Crystals that contain oxygen: calculated Poisson's ratio and Debye temperature

Below are 14 crystals that contain oxygen. For each one, Quantum ESPRESSO 7.5 calculations at the PBEsol level give the Poisson's ratio and Debye temperature shown.

```
crystal     structure  Poisson's ratio  elastic Debye temperature (K)
Na8Se3O         Pm-3m           0.2926                            263
RbKCu2O4         Amm2           0.3091                            267
LiInO2       P4_12_12           0.3517                            304
Ba6GeO8         Fm-3m           0.2916                            325
SiGeO4            I-4           0.1628                            368
TiO2             Pnma           0.3361                            391
SrSb2O6         P-31m           0.2904                            401
BeMoO4          F-43m           0.3564                            420
BaSrNiMoO6      F-43m           0.2885                            496
ZrO2         P4_2/nmc           0.3227                            525
CdAl2O4        spinel           0.3363                            555
NbAlO4          I-4m2           0.3396                            573
SrCa3O4         Pm-3m           0.2260                            585
Li4SiGeO6          Cm           0.2495                            588
```

Of all entries, BeMoO4 shows the highest Poisson's ratio (0.3564) and SiGeO4 the lowest (0.1628). If you sort by Poisson's ratio, the Debye temperatures come out with no clear pattern. TiO2 (0.3361) and NbAlO4 (0.3396) hardly differ in Poisson's ratio. Their Debye temperature values, 391 K and 573 K, differ clearly. Averaged over the 3 crystals that contain germanium, the Poisson's ratio comes to 0.2346. The other crystals give a mean of 0.3136.